For 12 point defects in crystals that contain manganese I ran MACE-MPA-0 calculations in MACE 0.3.16. The table shows the resulting change in volume per atom and distance to the site's neighbours.

| crystal | crystal structure | defect | change in volume (%) | mean distance to neighbours (Å) |
|---|---|---|---|---|
| MgMnCr4Se8 | F-43m | Cd-doped, cell of 28 atoms | 2.063 | 2.7805 |
| MnAl2O4 | spinel | Zn-doped, cell of 28 atoms | 1.839 | 2.1207 |
| MnGa | P4/mmm | 6.25% Mo, +1.5% biaxial strain in the (001) plane | 1.123 | 2.7242 |
| V2MnFe | P4/mmm | 12.5% Cr | 0.546 | 2.4885 |
| MnSe | NiAs type | Au-doped, cell of 36 atoms | 0.525 | 2.8313 |
| Mn2Fe2Co | I4mm | Cu-doped, cell of 25 atoms | 0.430 | 2.5056 |
| MnFe | CsCl type | 12.5% Ni | 0.306 | 2.4560 |
| MnFeNi4Pd2 | Pm | 12.5% Pt | 0.113 | 2.6429 |
| TiMnO3 | R-3 | V-doped, cell of 40 atoms | -0.198 | 1.9983 |
| MnB2 | P6/mmm | Fe-doped, cell of 24 atoms | -0.238 | 2.2127 |
| MnGa4 | Im-3m | Fe-doped, cell of 30 atoms | -1.157 | 2.4191 |
| BaMn2As2 | I4/mmm | Sr-doped, cell of 25 atoms | -1.303 | 3.6568 |

In this set, the change in volume per atom and the distance to the site's neighbours don't seem to be connected in any obvious way. Sr-doped BaMn2As2 has the largest distance to the site's neighbours in the table at 3.6568 Å, and V-doped TiMnO3 has the smallest distance to the site's neighbours at 1.9983 Å.